# Crystals that contain rhenium: density and mean nearest-neighbour distance

The table below lists the density and mean nearest-neighbour distance of 7 crystals that contain rhenium. All values were calculated with AM05 in SIESTA.

| crystal | structure | density (g/cm³) | mean nearest-neighbour distance (Å) |
|---|---|---|---|
| ReWO6 | P4/mmm | 7.14 | 1.8790 |
| ReTeS | F-43m | 9.01 | 2.4940 |
| Zr4V4ReW3 | C2/m | 10.65 | 2.7562 |
| RbReO4 | I4_1/a | 4.67 | 1.9500 |
| AgRe | Cmmm | 15.67 | 2.6708 |
| Re5As4 | I4/m | 13.78 | 2.5099 |
| Re2MoO9 | P-3m1 | 6.32 | 1.8716 |

The crystal with the highest density is AgRe (15.67 g/cm³), and the one with the lowest density is RbReO4 (4.67 g/cm³). There is a tendency in the table: where the density is higher, the mean nearest-neighbour distance is usually larger as well. It is a tendency, not a strict law, so some crystals may not follow it. One exception is given by ReWO6 and RbReO4, with values of density of 7.14 g/cm³ and 4.67 g/cm³ and values of mean nearest-neighbour distance of 1.8790 Å and 1.9500 Å. Here the crystal with the higher density, ReWO6, has the smaller mean nearest-neighbour distance. The 3 crystals that contain oxygen have a mean density of 6.04 g/cm³, while the rest have a mean of 12.28 g/cm³.